Substitution energy and distance to the site's neighbours computed for point defects in crystals that contain germanium

The table lists substitution energy and distance to the site's neighbours for 9 point defects in crystals that contain germanium, calculated with PBE in GPAW 26.7.0.

| crystal | crystal structure | defect | substitution energy (eV) | mean distance to neighbours (Å) |
|---|---|---|---|---|
| Si4Ge3C | Pm | S-doped, cell of 32 atoms | −1.375 | 2.47 |
| Ge4Sn | R3m | P-doped, cell of 30 atoms | 0.122 | 2.46 |
| Ge | Pm-3m | Bi-doped, cell of 32 atoms | 0.543 | 2.89 |
| Si7Ge3 | Cm | Bi-doped, cell of 30 atoms | 1.485 | 2.68 |
| MgGeN2 | P3m1 | Si-doped, cell of 36 atoms | −1.750 | 1.67 |
| SiGe | P3m1 | Sb-doped, cell of 32 atoms | 0.867 | 2.60 |
| SiGe3 | R-3m | Al-doped, cell of 32 atoms | 0.384 | 2.47 |
| TiPtGe | half-Heusler | Ni-doped, cell of 24 atoms | 0.674 | 2.50 |
| Si3Ge5 | P-43m | Bi-doped, cell of 32 atoms | 1.363 | 2.73 |

Of all entries, Bi-doped Ge has the largest distance to the site's neighbours and Si-doped MgGeN2 the smallest distance to the site's neighbours, at 2.89 Å and 1.67 Å. On the whole, the substitution energy is higher where the distance to the site's neighbours is larger. Compared with Bi-doped Si7Ge3, Bi-doped Ge has the larger distance to the site's neighbours (2.89 Å against 2.68 Å), yet its substitution energy of 0.543 eV is lower than the 1.485 eV of Bi-doped Si7Ge3. S-doped Si4Ge3C and Ni-doped TiPtGe have nearly the same distance to the site's neighbours (2.47 Å and 2.50 Å) but a clearly different substitution energy (−1.375 eV and 0.674 eV).

All defects are neutral. Their energies are for atoms exchanged with the pure elements.